### Results for crystals that contain oxygen: band gaps

Values of band gaps for 16 crystals that contain oxygen are given below. They were calculated with VASP 6.6.1 at the DD-r2SCANH level. The crystal structures were relaxed beforehand with r2SCAN. Mean atomic masses are given from the formula and are not calculation results.

```
crystal        structure  mean atomic mass (u)  band gap (eV)
Ca4As2O           I4/mmm                    47          2.187
Al2CO              P-4m2                    20          2.515
MgCdO2               R3m                    42          2.770
HfTiPb2O6         P4/mmm                    74          2.968
Bi2TeO6             Cmce                    71          3.193
Ca2ZrTiO6         P4/mmm                    32          3.673
LaSc3Bi2O9            Cm                    56          3.688
Rb2O        antifluorite                    62          3.788
V2O5                Pmmn                    26          3.986
TeSeO4              Ima2                    45          4.817
Ga2O3               R-3c                    37          5.566
ZrHfO4                Pc                    56          6.185
HfO2              P2_1/c                    70          6.470
Y2O3               P-3m1                    45          6.788
GeO2              P3_221                    35          7.197
Al2O3               R-3c                    20         10.159
```

No clear link between the mean atomic mass and the band gap is seen here. Of all crystals listed, Al2O3 has the largest band gap (10.159 eV) and Ca4As2O the smallest (2.187 eV). With 71 u and 70 u, the mean atomic masses of Bi2TeO6 and HfO2 nearly match. Their band gaps, 3.193 eV and 6.470 eV, do not.